The table below lists the minimum direct gap and mean nearest-neighbour distance of 7 crystals that contain magnesium, all calculated with r2SCAN in VASP.

| crystal | structure | minimum direct gap (eV) | mean nearest-neighbour distance (Å) |
|---|---|---|---|
| MgIn4CdTe8 | F-43m | 0.538 | 2.8759 |
| Mg3CdTe2Se2 | Pmmm | 0.763 | 2.8620 |
| MgCuP | P4/nmm | 0.918 | 2.4833 |
| Mg3SnO4 | Cmmm | 1.218 | 2.1622 |
| Mg3Si2GeN6 | P31m | 1.412 | 1.7974 |
| MgSnN2 | I-42d | 1.510 | 2.0800 |
| Ca3MgO4 | Cmmm | 4.519 | 2.3011 |

The minimum direct gap and the mean nearest-neighbour distance broadly move in opposite directions. Where the minimum direct gap is larger, the mean nearest-neighbour distance is usually smaller. A counterexample is provided by Ca3MgO4, whose minimum direct gap of 4.519 eV is larger than the 1.412 eV of Mg3Si2GeN6, while its mean nearest-neighbour distance of 2.3011 Å is larger than that of Mg3Si2GeN6, which is 1.7974 Å.